Comparing volume per atom and effective hole mass in crystals that contain magnesium

Here we have 10 crystals that contain magnesium, and for each one the table lists the volume per atom and effective hole mass, all calculated with r2SCAN+D4 in the unnamed plane-wave code.

```json
[
  {"crystal": "Mg6Se5S", "structure": "P-62m", "volume per atom (Å³)": 19.84, "hole mass (mₑ)": 0.503},
  {"crystal": "CaMg2Sb2", "structure": "P-3m1", "volume per atom (Å³)": 28.12, "hole mass (mₑ)": 0.245},
  {"crystal": "MgHg3S4", "structure": "P3m1", "volume per atom (Å³)": 24.92, "hole mass (mₑ)": 0.190},
  {"crystal": "MgZnAlCuTe4", "structure": "I-4", "volume per atom (Å³)": 28.86, "hole mass (mₑ)": 0.410},
  {"crystal": "CaMg2As2", "structure": "P-3m1", "volume per atom (Å³)": 23.06, "hole mass (mₑ)": 0.286},
  {"crystal": "MgIn2O4", "structure": "spinel", "volume per atom (Å³)": 12.69, "hole mass (mₑ)": 1.420},
  {"crystal": "Mg3Zn2CdSe3S3", "structure": "P31m", "volume per atom (Å³)": 23.44, "hole mass (mₑ)": 0.405},
  {"crystal": "Mg2CdHg2Te5", "structure": "C222", "volume per atom (Å³)": 34.31, "hole mass (mₑ)": 0.232},
  {"crystal": "MgZnGaAgS4", "structure": "I-4", "volume per atom (Å³)": 21.03, "hole mass (mₑ)": 0.733},
  {"crystal": "CaMg2Bi2", "structure": "P-3m1", "volume per atom (Å³)": 29.75, "hole mass (mₑ)": 0.152}
]
```

There's a trend here: go to a larger effective hole mass and the volume per atom tends to be smaller. One exception is MgZnAlCuTe4 against MgHg3S4: MgZnAlCuTe4 has the larger effective hole mass (0.410 mₑ against 0.190 mₑ), yet its volume per atom is larger, 28.86 Å³ against 24.92 Å³. If we look down the volume per atom column, Mg2CdHg2Te5 has the largest volume per atom, 34.31 Å³, while MgIn2O4 has the smallest volume per atom, 12.69 Å³.